Electron affinity and band gap for films that contain chlorine

We start from a table of 15 films that contain chlorine. For each one it gives the electron affinity and band gap, as calculated with PBE in CP2K.

| crystal | crystal structure | film | electron affinity (eV) | band gap (eV) |
|---|---|---|---|---|
| LuTiClO3(100) | C2/m | 14.3 Å | 5.1 | 1.3 |
| Mg2Zn2ClF7(100) | – | 13 Å, Cl at the surface | 5.5 | 1.4 |
| Mg2PCl(11-20) | P3m1 | 9.9 Å | 3.9 | 1.5 |
| BiSeCl(001) | Pnma | 11.7 Å | 4.5 | 1.7 |
| Cs2PtBr4Cl2(110) | – | 8 Å, Cl at the surface | 4.7 | 1.7 |
| LiAgCl2(110) | – | 7 Å, Ag at the surface | 4.0 | 2.0 |
| NaAgBrCl(11-20) | R3m | 8.3 Å | 3.3 | 2.4 |
| Cs2BrCl(10-10) | R-3m | 8.9 Å | 2.0 | 2.8 |
| Cd3Cl2F4(111) | – | 10 Å, Cl at the surface | 5.4 | 2.9 |
| Sr2ICl3(010) | – | 13 Å, I at the surface | 3.0 | 3.7 |
| KCl(110) | rock salt | 15.8 Å | 1.5 | 4.3 |
| CaBrCl(111) | – | 8 Å, Br at the surface | 2.8 | 4.9 |
| SrCl2(010) | – | 13 Å, Cl at the surface | 2.7 | 5.0 |
| LaCl3(0001) | P6_3/m | 4.4 Å | 3.2 | 5.1 |
| KAlClF3(100) | – | 7 Å, Cl at the surface | 2.6 | 5.1 |

Looking down the electron affinity column, the largest value belongs to Mg2Zn2ClF7(100) (5.5 eV) and the smallest to KCl(110) (1.5 eV). On the whole, the electron affinity decreases as the band gap increases. A case that runs against it is Cd3Cl2F4(111), whose band gap of 2.9 eV exceeds the 1.5 eV of Mg2PCl(11-20), while its electron affinity of 5.4 eV is larger than the value for Mg2PCl(11-20), 3.9 eV. A mean electron affinity of 4.5 eV is found for the 3 crystals that contain fluorine, and one of 3.4 eV for the rest.